Computed maximum gap near the Fermi level, change in volume per atom and distance to the site's neighbours of point defects in crystals that contain strontium

We calculated maximum gap near the Fermi level, change in volume per atom and distance to the site's neighbours for 15 point defects in crystals that contain strontium. The method was PBEsol, and the program was the unnamed code.

```
crystal      crystal structure                      defect  max. gap near the Fermi level (eV)  change in volume (%)  mean distance to neighbours (Å)
Sr2NbAlO6                Fm-3m  Pb-doped, cell of 40 atoms                                 1.7                  5.36                             2.18
SrO2                      Cmcm                      25% Ba                                 2.5                  5.23                             2.63
Sr2SnO4                   Cmce  Bi-doped, cell of 28 atoms                                 1.9                  4.08                             2.20
SrAl4O7                   C2/c   S-doped, cell of 24 atoms                                 3.6                  3.56                             2.27
BaSrCa2Sb2O               I4mm   S-doped, cell of 35 atoms                                 0.6                  2.91                             2.68
Sr3V2O8                   R-3m   S-doped, cell of 52 atoms                                 3.0                  2.75                             2.14
Sr2CrClO4                 Pbcm  Te-doped, cell of 32 atoms                                 0.4                  1.03                             3.52
SrSnS3                    Pnma  Pb-doped, cell of 40 atoms                                 0.2                  0.59                             2.69
SrYCuSe3                  Cmcm                    16.7% Pd                                 0.9                  0.07                             2.57
SrHfO3                    Pnma                    12.5% Ta                                 3.8                 -0.55                             2.02
SrTe                 rock salt  Hg-doped, cell of 32 atoms                                 0.7                 -1.18                             3.18
SrCd2AsP                  P4mm                    12.5% Ag                                 0.6                 -1.39                             2.84
SrHfTiPbO6                 I-4  Ni-doped, cell of 40 atoms                                 1.1                 -1.41                             1.90
Sr3Si2Sb4                 C2/c  Se-doped, cell of 36 atoms                                 0.4                 -1.44                             2.41
Sr4SnO6                   R-3c  Ge-doped, cell of 44 atoms                                 3.0                 -1.48                             1.97
```

The maximum gap near the Fermi level and the distance to the site's neighbours tend to move in opposite directions. The tendency does not hold for S-doped SrAl4O7 and Ni-doped SrHfTiPbO6. S-doped SrAl4O7 has a larger maximum gap near the Fermi level (3.6 eV vs. 1.1 eV). Its distance to the site's neighbours is nonetheless larger (2.27 Å vs. 1.90 Å). Averaged over the 10 crystals that contain oxygen, the maximum gap near the Fermi level is 2.2 eV. The remaining crystals give 0.6 eV. The maximum gap near the Fermi level ranges from 0.2 eV for Pb-doped SrSnS3 to 3.8 eV for SrHfO3 with 12.5% Ta.